# Values of band gaps in crystals of two elements

The following table gives calculated band gaps for 10 crystals of two elements. The calculations used G0W0@PBE as implemented in VASP. The calculations start from structures that had already been relaxed with LDA. Mean atomic masses in the table follow from the formulas and are not outputs of the calculations.

```
crystal            mean atomic mass (u)  band gap (eV)
MgO (zinc blende)                 20.15           6.00
KF (rock salt)                    29.05          10.29
GeC (zinc blende)                 42.32           2.25
BAs (zinc blende)                 42.87           1.76
SnO2 (rutile)                     50.24           2.73
SnC (wurtzite)                    65.36           1.68
FeAs2 (Pnnm)                      68.56           0.48
HfO2 (I4_1/amd)                   70.16           6.38
HfO2 (P2_1/c)                     70.16           5.71
CsCl (CsCl type)                  84.18           7.61
```

Knowing the mean atomic mass of one of these crystals gives little indication of its band gap.